## A table of volume per atom and shear modulus for crystals that contain germanium

The volume per atom and shear modulus in this table came from PET-MAD-S 1.6 calculations run in UPET, one for each of the 21 crystals that contain germanium.

| crystal | structure | volume per atom (Å³) | shear modulus (GPa) |
|---|---|---|---|
| CsGeI2Br | Pmmm | 39.282 | 9.63 |
| GeSn | P-3m1 | 29.465 | 21.54 |
| Cu4GeSnTe6 | Cm | 27.803 | 20.84 |
| Y4Mg2GeSb3 | Amm2 | 25.990 | 36.53 |
| KLaAl2Ge2 | Pmm2 | 25.091 | 38.58 |
| Si2Ge3Sn | C222_1 | 23.572 | 39.83 |
| Ge4Sn7C3 | R3m | 22.865 | 33.97 |
| Si4GeSn | P3m1 | 22.831 | 42.01 |
| MgCu2GeSe4 | I-42m | 22.695 | 22.21 |
| Si6Ge7Sn | R3m | 22.369 | 42.53 |
| LuIn2Ge | P4/mmm | 21.880 | 29.16 |
| Si5Ge2Sn2C | Imm2 | 20.902 | 45.92 |
| Si3Ge | C2/m | 20.755 | 52.22 |
| ZnGeSe2 | R-3m | 20.533 | 33.26 |
| Ti3AlGe | Pm-3m | 20.243 | 28.83 |
| Zr4GeAs7 | Pm | 19.261 | 63.07 |
| ZrTiTa2Si3Ge | Pm | 16.533 | 76.63 |
| WMoSi2Ge2 | C2/m | 14.146 | 157.21 |
| VW3Si6Ge2 | Cm | 13.561 | 160.70 |
| Ge3Sn3N8 | Imm2 | 11.579 | 120.64 |
| HfGeO4 | Cmmm | 10.915 | 127.75 |

Crystals whose shear modulus was higher usually had a volume per atom that was smaller, with some exceptions. Si4GeSn and Ti3AlGe were among the cases that broke the trend. With 42.01 GPa, Si4GeSn had a shear modulus that was higher than the 28.83 GPa of Ti3AlGe, and still its volume per atom of 22.831 Å³ was larger than the 20.243 Å³ of Ti3AlGe. Another case like that was Y4Mg2GeSb3 versus MgCu2GeSe4. The shear modulus of Y4Mg2GeSb3 came out at 36.53 GPa and that of MgCu2GeSe4 at 22.21 GPa, so Y4Mg2GeSb3 was ahead there, but the volume per atom of Y4Mg2GeSb3 was larger at 25.990 Å³, compared with 22.695 Å³ for MgCu2GeSe4. The highest shear modulus in the table belonged to VW3Si6Ge2 (160.70 GPa), and the lowest shear modulus belonged to CsGeI2Br (9.63 GPa).